The table lists the density of states near the Fermi level and degree of spin polarisation near the Fermi level of 13 crystals that contain vanadium, calculated with LAK in VASP. The structures had been relaxed beforehand with PBE. Mean atomic masses come from the chemical formulas, not from the calculations.

| crystal | structure | DOS within 0.2 eV of the Fermi level (states/eV per atom) | degree of spin polarisation (%) | mean atomic mass (u) |
|---|---|---|---|---|
| VMoO5 | Amm2 | 0.20 | 72.9 | 32.41 |
| VCrS2O2 | Cmmm | 0.23 | 69.5 | 33.18 |
| VWO4 | Cmmm | 0.27 | 73.3 | 49.80 |
| Zr2HfVN4 | P4mm | 0.28 | 17.9 | 58.49 |
| NbVO4 | Cmmm | 0.36 | 93.5 | 34.64 |
| VAg3 | Cu3Au type | 0.37 | 2.7 | 93.64 |
| Nb2VN3 | Immm | 0.39 | 20.8 | 46.46 |
| VCo3N | Pm-3m | 0.49 | 41.4 | 48.35 |
| HfV2WSi4 | Pm | 0.53 | 16.0 | 72.07 |
| TiVO4 | I-4m2 | 0.56 | 100.0 | 27.13 |
| HfVO4 | I-4m2 | 0.61 | 100.0 | 48.90 |
| VAl3N | Pm-3m | 0.69 | 97.8 | 29.18 |
| VPd3 | I4/mmm | 0.78 | 42.9 | 92.55 |

With almost equal mean atomic masses, 93.64 u for VAg3 and 92.55 u for VPd3, the two still differ clearly in degree of spin polarisation near the Fermi level: 2.7 % against 42.9 %. As the mean atomic mass rises, the degree of spin polarisation near the Fermi level mostly drops, though not in every case. Compare HfVO4 and VMoO5: HfVO4 has the higher mean atomic mass, 48.90 u against 32.41 u, yet its degree of spin polarisation near the Fermi level of 100.0 % is higher than the 72.9 % found for VMoO5. For the 6 crystals that contain oxygen, the mean degree of spin polarisation near the Fermi level is 84.9 %, compared with 34.2 % for all other entries.